Below are 16 oxygen vacancies in crystals that contain oxygen. For each one, the table shows the maximum shift of a host atom and gap between filled and empty levels that come out of our PBEsol calculations in the unnamed code.

| crystal | crystal structure | defect | max. shift of a host atom (Å) | gap between filled and empty levels (eV) |
|---|---|---|---|---|
| AlPO4 | I-4 | O vacancy, −1% biaxial strain in the (001) plane, cell of 47 atoms | 0.70 | 5.3 |
| Si6GeSnO16 | C2 | O vacancy (site 4 of 8), cell of 23 atoms | 0.50 | 4.5 |
| Si2N2O | Cmc2_1 | O vacancy, cell of 39 atoms | 0.26 | 4.3 |
| LuScSi2O7 | C2 | O vacancy (site 3 of 4), cell of 32 atoms | 0.31 | 3.8 |
| ZnCdC2O6 | R-3 | O vacancy, cell of 39 atoms | 0.57 | 2.9 |
| Mg5Zn2O7 | C2/m | O vacancy (next to 4 Mg and 2 Zn), cell of 55 atoms | 0.38 | 2.2 |
| SrTiGeO5 | P2_1/c | O vacancy (site 3 of 5), cell of 31 atoms | 0.27 | 2.2 |
| GeO2 | P4_2/mnm | O vacancy, cell of 47 atoms | 0.16 | 1.7 |
| Mg2ZnCdO4 | Pm | O vacancy (next to 3 Mg and 1 Zn), +0.8% biaxial strain in the (001) plane, cell of 31 atoms | 0.20 | 1.4 |
| AlInO3 | P6_3/mmc | O vacancy (4-fold site), cell of 39 atoms | 0.18 | 0.9 |
| La2LuScO6 | Pm | O vacancy (site 1 of 6), cell of 29 atoms | 0.10 | 0.8 |
| ZrO2 | P2_1/c | O vacancy (3-fold site), cell of 23 atoms | 0.08 | 0.5 |
| ThSeO | P4/nmm | O vacancy, cell of 23 atoms | 0.05 | 0.4 |
| La2O3 | P-3m1 | O vacancy (6-fold site), cell of 29 atoms | 0.07 | 0.4 |
| HfSnO4 | Cm | O vacancy (site 2 of 8), cell of 35 atoms | 0.14 | 0.3 |
| Hf2TiVO8 | Pm | O vacancy (site 1 of 8), cell of 23 atoms | 0.37 | 0.1 |

Of all these crystals, the O vacancy in ThSeO shows the smallest maximum shift of a host atom at 0.05 Å, while the O vacancy in AlPO4 reaches 0.70 Å, the largest maximum shift of a host atom here. If we compare any two crystals, the one with the larger maximum shift of a host atom most often has the larger gap between filled and empty levels as well. The O vacancy in Hf2TiVO8 breaks this: its maximum shift of a host atom is 0.37 Å against 0.16 Å for the O vacancy in GeO2, so it has the larger maximum shift of a host atom, yet its gap between filled and empty levels of 0.1 eV is smaller than the 1.7 eV of the O vacancy in GeO2.